### Maximum atomic spin moment, work function and density of states near the Fermi level of films that contain platinum

I calculated the maximum atomic spin moment, work function and density of states near the Fermi level of 9 films that contain platinum with LDA, running SIESTA, and set out the values in the table below. The geometries come from an earlier relaxation with PBE.

```
crystal        crystal structure    film  max. spin moment of an atom (μB)  work function (eV)  DOS within 0.2 eV of the Fermi level (states/eV per atom)
Fe3Co2Pt(110)             P4/mmm   3.9 Å                              3.05               4.831                                                        1.0
FeNiPt2(110)              P4/mmm   7.7 Å                              3.19               5.265                                                        1.4
NiPt(110)                 P4/mmm   7.7 Å                              0.75               5.335                                                        1.7
Fe3Ni2Pt(100)               Cmmm   7.3 Å                              3.08               4.616                                                        1.1
Ni3Pt(001)                  C2/c   5.5 Å                              0.78               5.239                                                        1.7
FeNiPt(11-20)               P3m1   4.0 Å                              3.05               4.709                                                        1.2
MnPt3(111)            Cu3Au type   9.1 Å                              4.10               5.459                                                        1.0
NiPt3(111)            Cu3Au type   9.0 Å                              0.77               5.779                                                        1.8
Co2Pt3Rh(101)             P4/mmm  10.6 Å                              2.00               5.029                                                        1.6
```

Looking down the table, I see that the crystals with a larger maximum atomic spin moment mostly show a lower density of states near the Fermi level. I note an exception in FeNiPt2(110) and Fe3Co2Pt(110). Although FeNiPt2(110) has a larger maximum atomic spin moment (3.19 μB) than Fe3Co2Pt(110) (3.05 μB), its density of states near the Fermi level of 1.4 states/eV per atom is higher than the 1.0 states/eV per atom found for Fe3Co2Pt(110).

No crystal in the table exceeds MnPt3(111) in maximum atomic spin moment (4.10 μB), and none falls below NiPt(110) (0.75 μB). Among the crystals that contain iron, of which there are 4, the maximum atomic spin moment averages 3.09 μB, while among the rest it averages 1.68 μB.